### Crystals of space group Cmcm and their computed minimum direct gaps

Using CP2K with PBE, the minimum direct gaps were calculated for 11 crystals of space group Cmcm, and the table below presents them side by side. It should be kept in mind that the geometries come from a prior relaxation with r2SCAN. The mean atomic mass given in the table is not a result of the calculations but follows directly from the chemical formula.

```
crystal	mean atomic mass (u)	minimum direct gap (eV)
Cu2O	48	0.98
Si3Ge	39	0.74
NaBF4	18	8.57
MgTi2O5	25	2.89
BaZr2PbO6	62	3.26
K2WOF4	44	0.73
CaHf2O5	60	4.94
WPb3BrClO5	91	2.64
CsAuO	115	1.65
BaSrZr2O6	50	3.50
BaWO4	64	2.19
```

The minimum direct gap ranges from 0.73 eV for K2WOF4 up to 8.57 eV for NaBF4, so these two crystals mark the smallest and the largest minimum direct gap in the table. Comparing the mean atomic mass with the minimum direct gap across the table, we find no consistent pattern connecting them.